Computed maximum zone-centre phonon frequency without LO shift, lattice parameter a and minimum direct gap of selected crystals with the wurtzite structure

For 8 crystals with the wurtzite structure, the maximum zone-centre phonon frequency without LO shift, lattice parameter a and minimum direct gap given here were calculated with r2SCAN+D3(BJ)-ATM, using the unnamed plane-wave code.

```
crystal,"max. phonon at Γ, no LO shift (cm⁻¹)",a (Å),minimum direct gap (eV)
CdS,300.0,4.15,1.66
MgS,346.9,4.01,4.21
ZnS,345.0,3.79,2.83
AlN,744.6,3.10,4.94
AlP,443.6,3.85,2.95
GaP,380.1,3.83,1.77
GaN,702.4,3.18,2.39
GaAs,269.6,3.98,1.06
```

At the upper end of the lattice parameter a values stands CdS, with 4.15 Å. At the lower end stands AlN, with 3.10 Å. The lattice parameter a and the maximum zone-centre phonon frequency without LO shift tend to move in opposite directions: where the lattice parameter a is larger, the maximum zone-centre phonon frequency without LO shift is mostly lower. AlP and ZnS illustrate that the relation is not strict: AlP has the larger lattice parameter a of the two (3.85 Å against 3.79 Å), yet the higher maximum zone-centre phonon frequency without LO shift (443.6 cm⁻¹ against 345.0 cm⁻¹). The lattice parameter a increases monotonically through the series GaN 3.18 Å, GaP 3.83 Å, GaAs 3.98 Å, in which one element descends its group. For the subset of 3 crystals that contain sulfur, the average lattice parameter a amounts to 3.98 Å, whereas the other crystals give an average of 3.59 Å.